# Calculated Debye temperature, Young's modulus and volume per atom of crystals of space group R-3m

We report here the Debye temperature, Young's modulus and volume per atom of 11 crystals of space group R-3m. Each value comes from a PET-MAD-S 1.6 calculation run in UPET 0.3.1.

```
crystal   elastic Debye temperature (K)  Young's modulus (GPa)  volume per atom (Å³)
TaV2B6                              875                  520.2                  8.23
Si2CN                               983                  363.4                  8.66
Zr4HfN5                             568                  326.1                 12.07
Ta2Nb3C5                            518                  322.6                 11.25
Ru2SiGe                             494                  301.0                 13.00
AlGaRh2                             427                  226.1                 13.34
AuSn                                119                   32.1                 23.13
K4ZnAs2                             195                   23.4                 36.22
Na6ZnGa2                            213                   22.9                 26.17
K4HgAs2                             144                   17.6                 38.11
K4CdAs2                             159                   17.6                 38.40
```

Averaged over the 3 crystals that contain arsenic, the Young's modulus is 19.5 GPa. For the remaining crystals the average is 264.3 GPa. The Young's modulus and the volume per atom tend to move in opposite directions: a higher Young's modulus usually comes with a smaller volume per atom. Not every pair follows the rule. For Zr4HfN5 the Young's modulus is 326.1 GPa and for Ta2Nb3C5 it is 322.6 GPa, yet the volume per atom of Zr4HfN5 (12.07 Å³) is larger than that of Ta2Nb3C5 (11.25 Å³).